# Table of band gaps for crystals that contain aluminium

Below are the band gaps of 10 crystals that contain aluminium. They were calculated, not measured. The method was AM05, and the program was Quantum ESPRESSO. The crystal structures had been relaxed with PBEsol before these calculations. The mean atomic mass was taken from the formula. The calculations do not affect it.

| crystal | structure | band gap (eV) | mean atomic mass (u) |
|---|---|---|---|
| AlInSbN | P3m1 | 0.00 | 69.39 |
| Al4Ni3Rh | P4/mmm | 0.00 | 48.36 |
| Y5AlN6 | P-6m2 | 0.79 | 46.30 |
| AlSb | wurtzite | 0.99 | 74.37 |
| AlPSe4 | I-4 | 1.09 | 62.31 |
| Al2GaAs2P | Imm2 | 1.42 | 50.75 |
| Al2InN3 | P-3m1 | 2.42 | 35.13 |
| Sc2Al3GaN6 | Cm | 2.94 | 27.05 |
| Al2GaInO6 | R3 | 3.13 | 33.45 |
| AlPO4 | I-4 | 5.88 | 20.33 |

In most pairs of crystals, the one with the larger band gap has the lower mean atomic mass. Compare AlSb with Al4Ni3Rh. AlSb has the larger band gap of the two, 0.99 eV against 0.00 eV. Its mean atomic mass is still higher, 74.37 u against 48.36 u. This pair is an exception. AlPSe4 and Y5AlN6 likewise contradict the tendency. Of the two, AlPSe4 has the larger band gap (1.09 eV versus 0.79 eV). The mean atomic mass of AlPSe4 (62.31 u) is still higher than that of Y5AlN6 (46.30 u).